**Computed distance to the site's neighbours, change in volume per atom and maximum gap near the Fermi level for point defects in crystals that contain cadmium**

The distance to the site's neighbours, change in volume per atom and maximum gap near the Fermi level of 7 point defects in crystals that contain cadmium were computed with PBEsol. The unnamed code was used for all runs, and the table shows the results.

| crystal | crystal structure | defect | mean distance to neighbours (Å) | change in volume (%) | max. gap near the Fermi level (eV) |
|---|---|---|---|---|---|
| ScInCdO4 | R3m | F-doped, cell of 28 atoms | 2.07 | 1.24 | 1.24 |
| MgCd2Se3 | Cmc2_1 | Cu-doped, cell of 24 atoms | 2.40 | -2.26 | 0.79 |
| MgZnCd2S4 | Pm | 12.5% Cl | 2.64 | 3.11 | 1.52 |
| Cd3Hg2SeS4 | I-4m2 | Sb-doped, cell of 30 atoms | 2.65 | 2.22 | 0.57 |
| Cd2As3I | C2/c | Te-doped, cell of 36 atoms | 2.85 | -1.33 | 0.67 |
| Cd3Se2S | Cm | 8.33% Br | 2.86 | 1.66 | 0.65 |
| ZnCd5Hg2Se8 | Cm | 6.25% I | 3.02 | 2.63 | 0.24 |

The largest maximum gap near the Fermi level belongs to MgZnCd2S4 with 12.5% Cl, at 1.52 eV. The smallest belongs to ZnCd5Hg2Se8 with 6.25% I, at 0.24 eV. In general, a larger maximum gap near the Fermi level goes with a smaller distance to the site's neighbours. Compare MgZnCd2S4 with 12.5% Cl with F-doped ScInCdO4. The maximum gap near the Fermi level is 1.52 eV for MgZnCd2S4 with 12.5% Cl and 1.24 eV for F-doped ScInCdO4. The distance to the site's neighbours is 2.64 Å for MgZnCd2S4 with 12.5% Cl and 2.07 Å for F-doped ScInCdO4, so it is larger for the crystal with the larger maximum gap near the Fermi level. The mean maximum gap near the Fermi level is 0.56 eV for the 4 crystals that contain selenium, and 1.14 eV for the others.